The following table gives the elastic constant C44 and shear modulus of 11 crystals that contain strontium. The values are results of LDA calculations carried out in Quantum ESPRESSO.

| crystal | structure | C44 (GPa) | shear modulus (GPa) |
|---|---|---|---|
| SrCl2 | fluorite | 11.7 | 17 |
| SrMgGe | half-Heusler | 15.0 | 22 |
| SrTe | rock salt | 15.5 | 24 |
| SrS | rock salt | 26.8 | 37 |
| SrIn2H2 | P-3m1 | 33.4 | 32 |
| SrF2 | fluorite | 36.1 | 38 |
| Sr2CaF6 | P-3m1 | 43.6 | 39 |
| LiSrH3 | cubic perovskite | 53.5 | 55 |
| SrO | rock salt | 55.9 | 64 |
| SrTiO3 | cubic perovskite | 119.8 | 127 |
| BaSrTi2O6 | Fm-3m | 126.3 | 125 |

On the whole, the elastic constant C44 is higher where the shear modulus is higher. A departure from this is found for SrS and SrIn2H2. Although the shear modulus of SrS is higher (37 GPa versus 32 GPa), its elastic constant C44 is lower (26.8 GPa versus 33.4 GPa). Of the crystals in the table, BaSrTi2O6 has the highest elastic constant C44, at 126.3 GPa, and SrCl2 the lowest, at 11.7 GPa.